# Computed gap between filled and empty levels and defect formation energy for point defects in crystals that contain arsenic

Below are 6 point defects in crystals that contain arsenic. The columns give their gap between filled and empty levels and defect formation energy. These values come from PBEsol calculations in Quantum ESPRESSO.

| crystal | crystal structure | defect | gap between filled and empty levels (eV) | defect formation energy (eV) |
|---|---|---|---|---|
| In3AsPN | Imm2 | In vacancy (next to 2 N and 2 P), cell of 29 atoms | 0.00 | 3.4 |
| AlIn3SbAs3 | R3m | As-on-In antisite, cell of 32 atoms | 0.25 | 1.3 |
| Ga4As3P | P-43m | As-on-Ga antisite, cell of 32 atoms | 0.28 | 2.2 |
| Al2AsP | R3m | As vacancy, cell of 27 atoms | 0.00 | 3.8 |
| Ga3AsP2 | P-4m2 | P-on-As antisite, cell of 24 atoms | 1.32 | −0.2 |
| Al3GaAs2P2 | Pm | As vacancy (next to 4 Al), cell of 31 atoms | 0.00 | 3.9 |

The 3 crystals that contain gallium have a mean gap between filled and empty levels of 0.53 eV. The remaining crystals average 0.08 eV. Crystals with a higher defect formation energy mostly have a smaller gap between filled and empty levels. This is a tendency, not a strict rule. An exception: the As-on-Ga antisite in Ga4As3P has a defect formation energy of 2.2 eV, above the 1.3 eV of the As-on-In antisite in AlIn3SbAs3. Its gap between filled and empty levels, 0.28 eV, is larger than the 0.25 eV of the As-on-In antisite in AlIn3SbAs3.

All defects here carry no charge. The energies refer to exchange of atoms with the pure elements.